**Comparing films that contain zinc by ionisation energy, band gap and surface energy**

In this example, GPAW and PBEsol were used to calculate the ionisation energy, band gap and surface energy for 18 films that contain zinc, and the results are collected in the table below.

```
crystal            crystal structure    film  ionisation energy (eV)  band gap (eV)  surface energy (J/m²)
Zn3BeSeS3(11-20)                P3m1   3.7 Å                    6.38            3.4                  0.342
ZrZnO3(11-20)                    R3c  10.6 Å                    6.77            3.1                  1.343
ZnS(11-20)                  wurtzite   5.7 Å                    6.23            2.8                  0.521
ZnSiO3(001)                     C2/m  16.6 Å                    7.64            2.7                  0.776
MgZnSeS(11-20)                  P3m1   6.0 Å                    6.15            2.7                  0.484
Zn5Te4Se(100)                   Imm2   4.2 Å                    5.45            2.4                  0.291
Zn2GeO4(110)                   I-42d   7.6 Å                    7.48            2.2                  0.931
Zn2SO(010)                        Cm   5.2 Å                    6.20            2.2                  0.643
Zn2PI(11-20)                     R3m   8.1 Å                    5.47            1.9                  0.340
ZnBe2CdTe3Se(010)                 Cm  10.3 Å                    5.50            1.9                  0.380
MgZn2Te3(11-20)                 P3m1   6.5 Å                    5.38            1.7                  0.350
ZnP2(001)                   P4_12_12   4.6 Å                    5.06            1.5                  0.618
ZnHgSe2(11-20)                  P3m1   8.3 Å                    5.65            1.3                  0.202
ZnCd2Te3(010)                   Imm2  20.2 Å                    5.15            1.1                  0.289
BaZn2P2(101)                  I4/mmm   3.8 Å                    4.12            0.7                  0.706
K4ZnP2(11-20)                   R-3m  11.2 Å                    2.75            0.6                  0.315
SrZnCdAs2(11-20)                P3m1   8.6 Å                    3.96            0.6                  0.627
MnZnSe2(11-20)                  P3m1   6.1 Å                    5.00            0.4                  0.423
```

The largest band gap belongs to Zn3BeSeS3(11-20), at 3.4 eV. At the other end sits MnZnSe2(11-20), whose band gap of 0.4 eV is the smallest in the table. Next, compare ionisation energy and band gap. In this table, a higher ionisation energy usually goes along with a larger band gap. Looking closely, ZnSiO3(001) and Zn3BeSeS3(11-20) do not fit the pattern. The ionisation energy is 7.64 eV for ZnSiO3(001) and 6.38 eV for Zn3BeSeS3(11-20), while the band gap is 2.7 eV for ZnSiO3(001) and 3.4 eV for Zn3BeSeS3(11-20), so the band gap of ZnSiO3(001) is smaller. The 4 crystals that contain sulfur have a mean band gap of 2.8 eV. For the others, the mean is 1.6 eV.